Below are calculated values of the gap between filled and empty levels and maximum atomic spin moment for 11 point defects in crystals that contain sulfur. The method is HSEsol, and the program is VASP 6.6.1. These calculations start from structures relaxed with r2SCAN.

| crystal | crystal structure | defect | gap between filled and empty levels (eV) | max. spin moment of an atom (μB) |
|---|---|---|---|---|
| In2S3 | R-3c | Bi-doped, cell of 30 atoms | 0.00 | 0.283 |
| Mg4ZnHgSe2S4 | Cm | Bi-doped, cell of 24 atoms | 0.71 | 0.487 |
| InAgS2 | I-42d | In-on-Ag antisite, cell of 32 atoms | 0.16 | 0.001 |
| W2Mo2Se3S5 | – | 11.1% I, sheet | 1.12 | 0.777 |
| PbS | rock salt | S-on-Pb antisite, cell of 32 atoms | 0.35 | 0.622 |
| CaSO4 | Cmcm | Ca vacancy, cell of 47 atoms | 0.09 | 0.256 |
| TlBS3 | P2_1/c | 25% Si | 1.13 | 0.240 |
| ZrPtSe2S2 | – | 8.33% I, sheet | 0.83 | 0.267 |
| BiSbS3 | – | Pb-doped, sheet, cell of 20 atoms | 0.00 | 0.095 |
| Mg2SeS | P3m1 | As-doped, cell of 32 atoms | 0.92 | 0.325 |
| Cr2CdS4 | spinel | 12.5% P | 0.00 | 3.135 |

No clear link between the gap between filled and empty levels and the maximum atomic spin moment can be seen here. The maximum atomic spin moment of Cr2CdS4 with 12.5% P is 3.135 μB, the largest in the table. The maximum atomic spin moment of the In-on-Ag antisite in InAgS2 is 0.001 μB, the smallest.